The table below collects the volume per atom and density for 12 crystals that contain mercury, computed with PET-MAD-S 1.6 in UPET. One column doesn't come from the calculations at all. The mean atomic mass follows directly from each formula.

```
crystal,structure,volume per atom (Å³),density (g/cm³),mean atomic mass (u)
CdHg3Te3Se,R3m,33.94,7.192,147
Hg5Te4S,Imm2,33.47,7.668,155
HgPbSeS,P3m1,32.78,6.572,130
Mg2Zn3HgTe6,P3m1,31.33,5.349,101
HgSe,zinc blende,29.81,7.785,140
HgSe,P6_3/mmc,29.69,7.817,140
NaHgCl3,cubic perovskite,28.69,3.819,66
La4Cu2AgHgSb8,I-42m,26.14,7.803,123
Hg2PbP2,P-4m2,23.63,9.421,134
CaHgP,P-62m,22.45,6.696,91
BeHgS2,P3m1,19.61,5.794,68
MgHg2O3,P-3m1,12.63,10.376,79
```

As a rough rule in this table, a higher mean atomic mass goes along with a larger volume per atom, with some exceptions. Take Hg2PbP2 and Mg2Zn3HgTe6, though. The mean atomic mass of Hg2PbP2 is higher, 134 u to 101 u, but its volume per atom, at 23.63 Å³, is smaller than the 31.33 Å³ of Mg2Zn3HgTe6. Next, CaHgP and NaHgCl3 give us one more exception. Even though CaHgP has the higher mean atomic mass (91 u, compared with 66 u for NaHgCl3), the volume per atom of CaHgP is smaller, at 22.45 Å³ against 28.69 Å³. Nothing in the table has a volume per atom above that of CdHg3Te3Se, 33.94 Å³, or below that of MgHg2O3, 12.63 Å³.